Calculations with the unnamed code at the PBEsol level have now been completed for 7 crystals of three elements, and the table gives their electron–phonon coupling constant, transverse speed of sound and c-axis phonon-limited resistivity at 300 K.

| crystal | structure | electron–phonon coupling λ | transverse speed of sound (km/s) | c-axis phonon-limited resistivity at 300 K (μΩ cm) |
|---|---|---|---|---|
| Ag2AuSn | P-3m1 | 0.511 | 1.38 | 10 |
| BaMgGa | P4/nmm | 0.689 | 1.88 | 462 |
| Ti2InW | P4/mmm | 0.429 | 2.72 | 38 |
| TiCuW | P4/nmm | 0.256 | 2.84 | 20 |
| NbWMo2 | P4/mmm | 0.246 | 3.12 | 4 |
| TaSiP | P4/nmm | 0.253 | 3.53 | 41 |
| Ti2CO | R-3m | 0.407 | 5.29 | 30 |

As a rule, a larger electron–phonon coupling constant goes along with a lower transverse speed of sound in this table. The trend does not hold for Ti2CO and NbWMo2. Although Ti2CO has the larger electron–phonon coupling constant (0.407 against 0.246), its transverse speed of sound is higher: 5.29 km/s against 3.12 km/s.

Averaged over the 3 crystals that contain titanium, the transverse speed of sound is 3.62 km/s, compared with 2.48 km/s for all others. At 5.29 km/s, the transverse speed of sound of Ti2CO is the highest in the set, while Ag2AuSn comes lowest with 1.38 km/s.